### Crystals of three elements with their calculated band gap and formation energy

Below are 11 crystals of three elements with their band gap and formation energy. The values come from PBEsol calculations run in ABINIT 10.8.3. The mean atomic mass is taken from the formula of each crystal. It is not a result of the calculations.

```
crystal            mean atomic mass (u)  band gap (eV)  formation energy (eV/atom)
Nb2Se8I (I422)                     85.9           0.00                     -0.6099
Ta2NbN3 (P-62m)                    82.8           0.00                     -1.3886
HfWO5 (Pmn2_1)                     63.2           0.82                     -2.6850
Nb2PbO6 (P-31m)                    54.3           2.07                     -2.4200
TiTaAl6 (Cmmm)                     48.8           0.00                     -0.3709
InBP2 (P3m1)                       46.9           0.00                      0.1511
NbAlC2 (P6_3mc)                    36.0           0.24                      0.0949
Cr2AlC (P6_3/mmc)                  35.7           0.00                     -0.2273
Ti2N2O (Cmc2_1)                    27.9           2.14                     -1.9177
ScAlO3 (P6_3/mmc)                  24.0           2.82                     -2.9826
NaLi7F8 (Fm-3m)                    14.0           8.43                     -2.9355
```

Among these crystals, InBP2 has the highest formation energy (0.1511 eV/atom) and ScAlO3 the lowest formation energy (-2.9826 eV/atom). Crystals with a larger band gap tend to have a lower formation energy. Not every crystal fits. NbAlC2 has the larger band gap (0.24 eV, against 0.00 eV for Nb2Se8I) but the higher formation energy (0.0949 eV/atom, against -0.6099 eV/atom). The mean formation energy is -2.5013 eV/atom for the 4 crystals that contain oxygen and -0.7552 eV/atom for all others.